Using PET-OMAD-S in UPET 0.3.1, we calculated the density, mean nearest-neighbour distance and formation energy of 8 crystals of three elements, and the results are listed below. For mean atomic mass, the formula is all that is needed, so this column is not a calculated property.

| crystal | density (g/cm³) | mean atomic mass (u) | mean nearest-neighbour distance (Å) | formation energy (eV/atom) |
|---|---|---|---|---|
| Mg3PN (Pnma) | 2.7 | 24 | 2.215 | -0.804 |
| GaAlAs2 (Pm) | 4.5 | 62 | 2.453 | -0.365 |
| SiGe6Sn3 (R3m) | 5.3 | 82 | 2.515 | 0.062 |
| In2BiP (R3m) | 6.3 | 117 | 2.640 | 0.007 |
| Sn2PbSe3 (P-3m1) | 7.0 | 114 | 2.985 | -0.472 |
| SnPb4S5 (I4/mmm) | 7.3 | 111 | 2.908 | -0.531 |
| AuSn8Sb (C222) | 7.9 | 127 | 2.902 | -0.009 |
| Hf2TiN3 (C2/m) | 11.5 | 74 | 2.172 | -1.927 |

For mean nearest-neighbour distance, the extremes are Sn2PbSe3 (2.985 Å), with the largest value, and Hf2TiN3 (2.172 Å), with the smallest value. Crystals with a larger mean nearest-neighbour distance tend to have a higher mean atomic mass as well, though there are exceptions. Exceptions exist. For Sn2PbSe3, the mean nearest-neighbour distance is 2.985 Å and the mean atomic mass 114 u, for AuSn8Sb they are 2.902 Å and 127 u, so the mean nearest-neighbour distance of Sn2PbSe3 is larger while its mean atomic mass is lower. SnPb4S5 and In2BiP are another exception: SnPb4S5 has the larger mean nearest-neighbour distance (2.908 Å against 2.640 Å), yet its mean atomic mass is lower (111 u against 117 u).